This section reports the volume per atom and density of 9 crystals of the CsCl type. The values were computed at the r2SCAN+rVV10 level using VASP. The mean atomic mass requires no calculation of the crystal. It is fixed by the composition.

```
crystal  mean atomic mass (u)  volume per atom (Å³)  density (g/cm³)
LiAu                      102                14.635             11.6
LaAu                      168                26.413             10.6
NbRu                       97                15.852             10.2
LaAg                      123                27.310              7.5
VCr                        51                12.050              7.1
LaCu                      101                23.868              7.0
YAg                        98                23.566              6.9
LaIn                      127                30.559              6.9
TiCu                       56                14.290              6.5
```

The table shows a tendency for the mean atomic mass to grow as the volume per atom grows. The tendency does not hold for YAg and LiAu. Of the two, YAg has the larger volume per atom, at 23.566 Å³ compared with 14.635 Å³. Its mean atomic mass, however, is lower: 98 u compared with 102 u. A mean volume per atom of 27.038 Å³ is found for the 4 crystals that contain lanthanum. The rest of the table gives a mean of 16.079 Å³. The volume per atom ranges from 12.050 Å³ for VCr to 30.559 Å³ for LaIn. In the sequence LaCu 23.868 Å³, LaAg 27.310 Å³, LaAu 26.413 Å³, the volume per atom does not change monotonically.